### Films that contain titanium: surface energy, work function and density of states near the Fermi level

The table lists the surface energy, work function and density of states near the Fermi level of 14 films that contain titanium, calculated with PBE in VASP 6.6.1.

```
crystal         crystal structure   film  surface energy (J/m²)  work function (eV)  DOS within 0.2 eV of the Fermi level (states/eV per atom)
LiTiO2(100)              I4_1/amd  8.1 Å                   0.87                 2.2                                                        0.3
ScTiN2(010)                  Pmmn  4.4 Å                   1.26                 2.3                                                        0.4
Hf2TiN3(110)               I4/mmm  6.7 Å                   1.41                 2.3                                                        0.4
HfTi2N3(110)               I4/mmm  4.4 Å                   1.36                 2.4                                                        0.5
TiNb2CN2(110)                I4mm  8.8 Å                   1.25                 3.2                                                        0.5
Ti2CN(11-20)                P-3m1  9.0 Å                   2.96                 3.4                                                        0.6
TiSi(010)                    Cmmm  8.4 Å                   1.16                 3.6                                                        0.9
TiTa4WC6(010)                C2/m  9.4 Å                   3.23                 3.9                                                        0.4
TiMoGe2(010)                P-6m2  9.1 Å                   1.60                 4.0                                                        0.9
TiNbC2(10-10)                R-3m  5.4 Å                   3.61                 4.0                                                        0.6
ZrTi2N3(10-10)              P-3m1  5.4 Å                   2.56                 4.1                                                        0.6
TiTaSi2(100)                 Immm  5.4 Å                   2.01                 4.1                                                        0.8
TiTaSi4(110)                 F222  6.3 Å                   2.42                 4.2                                                        0.7
TiAl4(100)                   C2/m  3.6 Å                   1.45                 4.4                                                        1.1
```

A higher density of states near the Fermi level generally went together with a larger work function. TiSi(010) and ZrTi2N3(10-10) did not follow this tendency. TiSi(010) had the higher density of states near the Fermi level of the two (0.9 states/eV per atom against 0.6 states/eV per atom), but its work function of 3.6 eV was smaller than the 4.1 eV of ZrTi2N3(10-10). The calculated work function was largest for TiAl4(100) (4.4 eV) and smallest for LiTiO2(100) (2.2 eV).